# Results for point defects in crystals that contain scandium: maximum shift of a host atom and defect formation energy

For 9 point defects in crystals that contain scandium, the table shows maximum shift of a host atom and defect formation energy. These are results of PET-OMat-S calculations run in UPET.

| crystal | crystal structure | defect | max. shift of a host atom (Å) | defect formation energy (eV) |
|---|---|---|---|---|
| ScAlSb2 | R3m | Al vacancy, cell of 27 atoms | 0.702 | 2.7 |
| Sc5InN6 | Cmmm | N vacancy (site 4 of 4), cell of 23 atoms | 0.217 | 1.9 |
| ScInN2 | C2/m | Sc vacancy, cell of 31 atoms | 0.214 | 8.2 |
| Sc3GeN2 | P6_3/mmc | N interstitial, cell of 37 atoms | 0.207 | 0.1 |
| Sc3AuRu2 | P4/mmm | C interstitial, cell of 25 atoms | 0.198 | 0.5 |
| Sc3AlInN5 | R3m | Sc vacancy (site 3 of 3), cell of 29 atoms | 0.156 | 8.7 |
| ScIn2N3 | Cmc2_1 | N vacancy (site 1 of 3), cell of 23 atoms | 0.141 | 1.9 |
| ScN | rock salt | N vacancy, cell of 53 atoms | 0.095 | -0.6 |
| ScAlGaN3 | P3m1 | Ga-on-Sc antisite, cell of 24 atoms | 0.042 | 3.7 |

The Al vacancy in ScAlSb2 has the largest maximum shift of a host atom in the table, at 0.702 Å, and the Ga-on-Sc antisite in ScAlGaN3 the smallest, at 0.042 Å. The defect formation energy and the maximum shift of a host atom show no obvious connection here.